Here we present mean nearest-neighbour distance, density of states near the Fermi level and formation energy for 6 crystals that contain vanadium, all calculated with RPBE in Quantum ESPRESSO 7.5.

| crystal | mean nearest-neighbour distance (Å) | DOS within 0.2 eV of the Fermi level (states/eV per atom) | formation energy (eV/atom) |
|---|---|---|---|
| VCrSi2 (P2_1) | 2.3600 | 0.8 | −0.34 |
| VWN2 (P-6m2) | 2.1369 | 0.5 | −0.55 |
| VC (rock salt) | 2.0871 | 0.6 | −0.49 |
| TaVN (P3m1) | 2.0825 | 0.5 | −0.73 |
| V4CN3 (Pm-3m) | 2.0726 | 0.8 | −0.74 |
| VN (rock salt) | 2.0693 | 0.9 | −0.83 |

The mean nearest-neighbour distance is largest for VCrSi2 (2.3600 Å) and smallest for VN (2.0693 Å). Crystals with a larger mean nearest-neighbour distance tend to have a higher formation energy as well. The trend does not hold for VWN2 and VC. Although VWN2 has the larger mean nearest-neighbour distance (2.1369 Å versus 2.0871 Å), its formation energy of −0.55 eV/atom is lower than the −0.49 eV/atom of VC. The mean nearest-neighbour distance hardly separates VC (2.0871 Å) from TaVN (2.0825 Å), whereas the formation energy does (−0.49 eV/atom versus −0.73 eV/atom).